**Point defects in crystals that contain arsenic: maximum shift of a host atom, defect formation energy and density of states near the Fermi level**

Here 13 point defects in crystals that contain arsenic appear with their maximum shift of a host atom, defect formation energy and density of states near the Fermi level, each computed with PBE using the unnamed plane-wave code.

```
crystal        crystal structure                                                      defect  max. shift of a host atom (Å)  defect formation energy (eV)  DOS within 0.4 eV of the Fermi level (states/eV per atom)
Al3In3Sb2AsP3               Pmm2  In-on-Al antisite (next to 3 P and 1 Sb), cell of 48 atoms                            0.2                           0.5                                                      0.041
Ga2AsN                       R3m                           Cu interstitial, cell of 29 atoms                            0.6                           1.2                                                      0.165
CuAsS                       Pnma                           Cu interstitial, cell of 25 atoms                            0.1                           1.6                                                      0.172
AlGaAsN                     P3m1                                Ga vacancy, cell of 35 atoms                            0.5                           1.0                                                      0.177
Sn6As3I2Cl                  C2/m                                 I vacancy, cell of 35 atoms                            0.4                           1.7                                                      0.186
Hg2AsI                       R3m                                 I vacancy, cell of 27 atoms                            0.5                           1.9                                                      0.190
LaOs4As12                   Im-3                         Os-on-As antisite, cell of 34 atoms                            0.2                           2.4                                                      0.225
Al5GaAs6                    C2/m           Ga-on-Al antisite (site 2 of 3), cell of 36 atoms                            0.0                           0.6                                                      0.295
Al2AsP                      R-3m                          Al-on-P antisite, cell of 52 atoms                            0.3                           1.8                                                      0.298
Zr2As3P                       Pm                  As vacancy (site 5 of 6), cell of 23 atoms                            0.1                           2.3                                                      0.313
Mg2Sn2As3                    R3m                  Mg vacancy (3-fold site), cell of 27 atoms                            0.3                           1.1                                                      0.366
BaPd2As2                  P4/mmm                         As-on-Pd antisite, cell of 30 atoms                            0.2                           1.2                                                      0.398
MnCuAs                      Pnma                         As-on-Cu antisite, cell of 24 atoms                            0.8                           0.8                                                      0.641
```

The In-on-Al antisite in Al3In3Sb2AsP3 shows the lowest density of states near the Fermi level, 0.041 states/eV per atom, and the As-on-Cu antisite in MnCuAs the highest, 0.641 states/eV per atom. Knowing the density of states near the Fermi level tells us little about the defect formation energy here. Nearly equal densities of states near the Fermi level, 0.295 states/eV per atom for the Ga-on-Al antisite in Al5GaAs6 and 0.298 states/eV per atom for the Al-on-P antisite in Al2AsP, come with defect formation energies that differ clearly, 0.6 eV and 1.8 eV.

Each defect is neutral, and its energy counts the exchanged atoms against the pure elements.